The table lists mean nearest-neighbour distance and density for 9 crystals that contain nitrogen. All values were calculated at the PET-OMAD-S level with UPET 0.3.1.

| crystal | mean nearest-neighbour distance (Å) | density (g/cm³) |
|---|---|---|
| GeC2N4 (Pn-3m) | 1.287 | 1.56 |
| B4AsN3 (P-43m) | 1.689 | 4.32 |
| AlInB2N4 (P3m1) | 1.689 | 4.93 |
| YSc4In2N7 (R3m) | 2.271 | 5.91 |
| Ga4AsN3 (P3m1) | 2.009 | 6.00 |
| AlGa2In2N5 (I-4m2) | 1.985 | 6.09 |
| HfTi3AlN3 (P-6m2) | 2.197 | 6.94 |
| In2PN (R-3m) | 2.476 | 6.99 |
| Nb3VC2N2 (P3m1) | 2.181 | 7.60 |

Crystals with a larger mean nearest-neighbour distance mostly have a higher density as well. Compare YSc4In2N7 (mean nearest-neighbour distance 2.271 Å, density 5.91 g/cm³) with AlGa2In2N5 (mean nearest-neighbour distance 1.985 Å, density 6.09 g/cm³). Here the crystal with the larger mean nearest-neighbour distance has the lower density. The highest density in the table belongs to Nb3VC2N2, at 7.60 g/cm³. The lowest belongs to GeC2N4, at 1.56 g/cm³.